## Films with (001) faces: mean nearest-neighbour distance, work function and surface energy

The table lists 14 films with (001) faces with their mean nearest-neighbour distance, work function and surface energy. We calculate all values with PBEsol in VASP 6.6.1.

| crystal | crystal structure | film | mean nearest-neighbour distance (Å) | work function (eV) | surface energy (J/m²) |
|---|---|---|---|---|---|
| SmS(001) | rock salt | 5.7 Å | 2.8164 | 2.459 | 0.6 |
| ScN(001) | rock salt | 17.9 Å | 2.2058 | 3.596 | 1.3 |
| TaB(001) | Cmcm | 9.4 Å | 2.0717 | 3.691 | 3.8 |
| Hf2Ag(001) | I4/mmm | 11.8 Å | 2.9458 | 3.921 | 3.0 |
| FeNi(001) | C2/m | 8.5 Å | 2.3784 | 4.250 | 2.7 |
| GaIn3Bi4(001) | I-42m | 14.7 Å | 2.9821 | 4.267 | 0.3 |
| CoO(001) | rock salt | 8.3 Å | 2.0265 | 4.465 | 0.6 |
| PdPtTe4(001) | P2_1/c | 13.3 Å | 2.6839 | 4.590 | 0.4 |
| PtSi(001) | Pnma | 11.8 Å | 2.4050 | 4.768 | 1.7 |
| Cu(001) | fcc | 3.6 Å | 2.4588 | 4.848 | 1.8 |
| VW2(001) | Fmmm | 6.5 Å | 2.5818 | 4.970 | 3.4 |
| VNi2(001) | Immm | 7.5 Å | 2.4584 | 4.999 | 3.0 |
| OsSi(001) | P2_13 | 4.7 Å | 2.4246 | 5.047 | 2.7 |
| Co2MoB4(001) | Immm | 12.4 Å | 1.9228 | 5.125 | 2.6 |

The work function neither rises nor falls in any clear way with the surface energy here. At the top of the surface energy scale stands TaB(001), with 3.8 J/m². At the bottom stands GaIn3Bi4(001), with 0.3 J/m².